Below are optPBE-vdW results for 7 crystals that contain indium. The calculations were run in VASP and give the Debye temperature and longitudinal speed of sound of each crystal.

\begin{tabular}{lrr}
\hline
crystal & elastic Debye temperature (K) & longitudinal speed of sound (km/s) \\
\hline
Sc2InCu3O6 (C2/m) & 396.1 & 6.0 \\
ScIn2Cu3O6 (C2/m) & 358.1 & 5.6 \\
InCuO2 (R-3m) & 334.1 & 5.2 \\
InNi2Au (P4/mmm) & 287.6 & 4.2 \\
InAuPd2 (P4/mmm) & 255.0 & 4.0 \\
MnIn2 (P4/mmm) & 263.6 & 3.8 \\
InCu2Au (P4/mmm) & 204.3 & 3.5 \\
\hline
\end{tabular}

In this table, longitudinal speed of sound and Debye temperature mostly rise together. A few crystals may depart from this. Compare InAuPd2 with MnIn2. The longitudinal speed of sound is 4.0 km/s for InAuPd2 and 3.8 km/s for MnIn2. The Debye temperature, however, is 255.0 K for InAuPd2 and 263.6 K for MnIn2, so that of InAuPd2 is lower.

Averaged over the 3 crystals that contain oxygen, the Debye temperature is 362.8 K. Averaged over the rest, it is 252.6 K. Of all crystals listed, Sc2InCu3O6 has the highest Debye temperature (396.1 K). InCu2Au has the lowest Debye temperature (204.3 K).